The table lists the mean nearest-neighbour distance, minimum direct gap, effective hole mass and density of 8 crystals of space group R3m that contain phosphorus, calculated with LDA in CP2K. The densities reported here are likely slightly high, since LDA usually gives volumes slightly below measured ones.

| crystal | mean nearest-neighbour distance (Å) | minimum direct gap (eV) | hole mass (mₑ) | density (g/cm³) |
|---|---|---|---|---|
| B5P3N2 | 1.72 | 1.4 | 0.33 | 3.2 |
| Ga2In3P5 | 2.41 | 0.5 | 0.14 | 4.7 |
| Ga3In2P5 | 2.38 | 0.7 | 0.19 | 4.5 |
| B5As2P3 | 1.96 | 2.7 | 0.28 | 4.1 |
| Al4GaP5 | 2.35 | 2.1 | 0.31 | 2.8 |
| Y2MgP2Br2 | 2.60 | 1.1 | 1.58 | 3.7 |
| Al8AsP7 | 2.35 | 2.2 | 0.45 | 2.6 |
| Al8P7N | 2.26 | 0.8 | 0.41 | 2.5 |

In most cases the effective hole mass is smaller where the density is higher. Compared with Al4GaP5, Y2MgP2Br2 has a higher density (3.7 g/cm³ against 2.8 g/cm³), while its effective hole mass is larger (1.58 mₑ against 0.31 mₑ).

Y2MgP2Br2 has the largest effective hole mass in the table (1.58 mₑ), and Ga2In3P5 has the smallest effective hole mass (0.14 mₑ). Mean effective hole mass: 0.21 mₑ for the 3 crystals that contain gallium, 0.61 mₑ for the rest.